Minimum direct gap, formation energy and effective electron mass of crystals that contain germanium

Here is a table of 10 crystals that contain germanium with their minimum direct gap, formation energy and effective electron mass, all calculated with LDA in CP2K.

```
crystal   structure  minimum direct gap (eV)  formation energy (eV/atom)  electron mass (mₑ)
Ge3SO6         Cmcm                      2.6                       -1.35                 0.6
ZrGeO4        I-4m2                      3.6                       -2.74                 0.6
Sc2Ge2O5      P-3m1                      0.9                       -2.41                 0.6
Ge2SnO6        C222                      2.8                       -1.65                 0.4
GePbAsP         R3m                      0.7                        0.10                 0.3
Ge3P2N2      P2_1/m                      0.8                        0.03                 0.3
SiGe       wurtzite                      0.6                        0.04                 0.3
MgGeN2        I-42d                      3.0                       -0.88                 0.3
Ge2SnN4      P2_1/m                      1.7                       -0.28                 0.2
GeSnS2           Pm                      0.6                       -0.43                 0.2
```

If you take only the 4 crystals that contain oxygen, their mean minimum direct gap is 2.5 eV. For the others it is 1.2 eV. The minimum direct gap and the formation energy broadly run in opposite directions here. A larger minimum direct gap usually means a lower formation energy, though not in every case. MgGeN2 goes against this. Its minimum direct gap is larger than that of Sc2Ge2O5 (3.0 eV against 0.9 eV), yet its formation energy is higher (-0.88 eV/atom against -2.41 eV/atom).